### Crystals that contain barium: bulk modulus, density and Grüneisen parameter from calculation

For each of 14 crystals that contain barium, the following table gives the bulk modulus, density and Grüneisen parameter as calculated with PET-OMAD-S in UPET 0.3.1.

<table>
<tr><th>crystal</th><th>structure</th><th>bulk modulus (GPa)</th><th>density (g/cm³)</th><th>Grüneisen parameter at 300 K</th></tr>
<tr><td>BaPb</td><td>Cmcm</td><td>22</td><td>7.122</td><td>1.74</td></tr>
<tr><td>Ba2PI</td><td>R-3m</td><td>25</td><td>4.603</td><td>1.34</td></tr>
<tr><td>BaSrTe2</td><td>P4/mmm</td><td>32</td><td>5.083</td><td>1.39</td></tr>
<tr><td>Ba2TeSe</td><td>P4/mmm</td><td>34</td><td>5.152</td><td>1.68</td></tr>
<tr><td>BaGaSnH</td><td>P3m1</td><td>40</td><td>5.856</td><td>1.30</td></tr>
<tr><td>BaSrLi2P2</td><td>Imm2</td><td>41</td><td>3.583</td><td>1.06</td></tr>
<tr><td>BaSr3Br2N2</td><td>Pm</td><td>44</td><td>4.891</td><td>1.67</td></tr>
<tr><td>Ba2AlGaSi2H2</td><td>Cm</td><td>49</td><td>4.420</td><td>1.36</td></tr>
<tr><td>BaSrAl8</td><td>Cmmm</td><td>51</td><td>3.275</td><td>1.71</td></tr>
<tr><td>BaSi2</td><td>P4_332</td><td>51</td><td>4.321</td><td>1.20</td></tr>
<tr><td>BaO</td><td>NiAs type</td><td>71</td><td>6.318</td><td>1.85</td></tr>
<tr><td>BaPb3F8</td><td>Pm-3m</td><td>75</td><td>7.122</td><td>2.88</td></tr>
<tr><td>BaSr3O4</td><td>Pm-3m</td><td>85</td><td>5.363</td><td>1.85</td></tr>
<tr><td>BaZrO3</td><td>I4/mcm</td><td>148</td><td>6.284</td><td>1.73</td></tr>
</table>

With 2.88, BaPb3F8 shows the largest Grüneisen parameter in the table, while the smallest Grüneisen parameter, 1.06, belongs to BaSrLi2P2. Crystals with a larger Grüneisen parameter tend to have a higher density as well. This does not hold for BaSrAl8 compared with BaGaSnH. With a larger Grüneisen parameter, 1.71 versus 1.30, BaSrAl8 nonetheless has a lower density, 3.275 g/cm³ versus 5.856 g/cm³.